### Computed maximum zone-centre phonon frequency without LO shift, lattice parameter a and Fermi velocity for crystals with the zinc-blende structure

The table below lists the maximum zone-centre phonon frequency without LO shift, lattice parameter a and Fermi velocity of 9 crystals with the zinc-blende structure, as calculated with r2SCAN in the unnamed code. The mean atomic mass listed in the table is obtained from the formula and not from the calculations.

```
crystal  max. phonon at Γ, no LO shift (cm⁻¹)  mean atomic mass (u)  a (Å)  mean Fermi velocity (×10⁵ m/s)
CuTe                                    185.0                 95.57  5.840                           6.324
CuSe                                    208.3                 71.26  5.441                           5.360
FeAs                                    337.2                 65.38  5.203                           3.710
CuS                                     273.7                 47.80  5.165                           5.019
CuO                                     319.4                 39.77  4.463                           2.874
ZnN                                     422.7                 39.69  4.523                           4.695
CoN                                     643.0                 36.47  4.214                           4.978
NiN                                     547.8                 36.35  4.279                           5.100
FeN                                     645.8                 34.93  4.194                           4.082
```

- The highest maximum zone-centre phonon frequency without LO shift in the table belongs to FeN (645.8 cm⁻¹). The lowest belongs to CuTe (185.0 cm⁻¹).
- As a rule, though not without exceptions, the crystals with the higher mean atomic mass are those with the lower maximum zone-centre phonon frequency without LO shift.
- This does not hold for FeAs and CuS. The mean atomic mass is 65.38 u for FeAs and 47.80 u for CuS, whereas the maximum zone-centre phonon frequency without LO shift is 337.2 cm⁻¹ for FeAs and 273.7 cm⁻¹ for CuS, so that the maximum zone-centre phonon frequency without LO shift of FeAs is higher.